The density of states near the Fermi level, outward shift of the neighbours and defect formation energy of 10 point defects in crystals that contain iridium were calculated with PBEsol in Quantum ESPRESSO, and the results are collected in the following table.

```
crystal    crystal structure                                                                             defect  DOS within 0.4 eV of the Fermi level (states/eV per atom)  mean outward shift of neighbours (Å)  defect formation energy (eV)
Ir                       fcc                                                       Ir vacancy, cell of 26 atoms                                                      0.989                                 -0.03                           2.4
LaIrSi3                 I4mm                                         Si vacancy (4-fold site), cell of 24 atoms                                                      0.361                                  0.03                           2.5
Ta2NbIr              Heusler                                                Ir-on-Nb antisite, cell of 32 atoms                                                      0.667                                  0.00                           0.4
MnIrSb          half-Heusler                                                Ir-on-Mn antisite, cell of 24 atoms                                                      0.490                                 -0.03                           0.9
BaIr2P2               I4/mmm                                                 Ir-on-P antisite, cell of 25 atoms                                                      0.336                                 -0.13                           1.6
IrO2                    Cmmm  Ir vacancy (site 2 of 2), +1% biaxial strain in the (110) plane, cell of 23 atoms                                                      0.594                                  0.18                           0.8
Al3CoNiIr               P4mm                                                Ir-on-Co antisite, cell of 24 atoms                                                      0.390                                  0.03                          -0.6
IrRu3O8                 C2/m                                         Ru vacancy (site 2 of 2), cell of 23 atoms                                                      0.624                                  0.19                           4.0
VIr                   P4/mmm             Ir vacancy, +0.75% biaxial strain in the (001) plane, cell of 31 atoms                                                      1.066                                 -0.01                           3.4
ScIr2            cubic Laves                                                       Ir vacancy, cell of 23 atoms                                                      0.791                                 -0.03                           2.1
```

With 0.19 Å, the Ru vacancy in IrRu3O8 has the largest outward shift of the neighbours of all entries, whereas the outward shift of the neighbours of the Ir-on-P antisite in BaIr2P2, -0.13 Å, is the smallest. A comparison of the outward shift of the neighbours and defect formation energy columns reveals no consistent trend.

All defects considered are neutral. Their energies are given for exchange of atoms with the pure elements.